### Log entry: formation energy, Debye temperature, density and elastic constant C11 of crystals of two elements

Table of formation energy, Debye temperature, density and elastic constant C11 for 16 crystals of two elements. The calculations were done in MACE 0.3.16 with MACE-MPA-0.

| crystal | formation energy (eV/atom) | elastic Debye temperature (K) | density (g/cm³) | C11 (GPa) |
|---|---|---|---|---|
| SrGa3 (Cu3Au type) | -0.22 | 240.7 | 5.239 | 58.54 |
| LaIn6 (P4/nbm) | -0.22 | 146.1 | 7.038 | 67.10 |
| CuIr2 (I4/mcm) | 0.41 | 241.2 | 18.043 | 303.92 |
| NbCd3 (Cu3Au type) | 0.15 | 297.0 | 9.139 | 141.18 |
| SmGd (NiAs type) | -0.01 | 181.3 | 7.705 | 73.82 |
| Ti5Ni3 (P4/mmm) | -0.30 | 346.9 | 5.954 | 193.91 |
| Co2P (antifluorite) | -0.56 | 550.2 | 7.259 | 382.71 |
| NbIr3 (Cu3Au type) | -0.59 | 445.0 | 18.282 | 607.45 |
| CoRh (NiAs type) | 0.06 | 468.9 | 10.382 | 411.41 |
| Re3P (I-42m) | -0.09 | 332.7 | 17.493 | 548.62 |
| TaCu5 (R-3c) | 0.16 | 282.9 | 10.547 | 246.01 |
| Ge3Sn (P-4m2) | 0.04 | 244.4 | 5.362 | 93.60 |
| Cu2Si (P-62m) | -0.01 | 311.7 | 6.967 | 188.33 |
| MnRh (CsCl type) | -0.23 | 399.2 | 9.260 | 258.38 |
| Th2Pd (I4/mcm) | -0.51 | 165.5 | 11.908 | 114.30 |
| NbMo7 (Im-3m) | -0.05 | 436.5 | 9.909 | 517.16 |

There is a general tendency for a higher Debye temperature to come with a higher elastic constant C11. Compare Cu2Si with CuIr2: Debye temperature is 311.7 K and 241.2 K, elastic constant C11 is 188.33 GPa and 303.92 GPa. So Cu2Si has the higher Debye temperature but the lower elastic constant C11.

The elastic constant C11 of NbIr3 is highest in the table at 607.45 GPa, while that of SrGa3 is lowest at 58.54 GPa. For SrGa3 and CuIr2 the Debye temperature is close, 240.7 K against 241.2 K. The elastic constant C11 is not: 58.54 GPa against 303.92 GPa.